The table below lists the density, bulk modulus and mean nearest-neighbour distance of 10 crystals of the CsCl type that contain platinum, all calculated with PBEsol in VASP.

| crystal | density (g/cm³) | bulk modulus (GPa) | mean nearest-neighbour distance (Å) |
|---|---|---|---|
| PtBi | 16.090 | 130.8 | 3.00 |
| InPt | 14.749 | 162.6 | 2.83 |
| PtSi | 13.118 | 206.0 | 2.64 |
| ScPt | 11.477 | 150.9 | 2.83 |
| AuPt | 20.343 | 222.5 | 2.75 |
| AlPt | 12.867 | 203.1 | 2.65 |
| CePt | 12.920 | 110.1 | 3.04 |
| HfPt | 17.468 | 198.2 | 2.85 |
| PtSn | 14.162 | 142.8 | 2.88 |
| ZrPt | 13.061 | 184.3 | 2.87 |

AuPt has the highest bulk modulus in the table, 222.5 GPa, while CePt has the lowest, 110.1 GPa. The table shows an opposing tendency: a larger mean nearest-neighbour distance usually goes with a lower bulk modulus. Compare ZrPt with ScPt. The mean nearest-neighbour distance is larger for ZrPt, 2.87 Å against 2.83 Å, and still the bulk modulus of ZrPt is higher: 184.3 GPa against 150.9 GPa.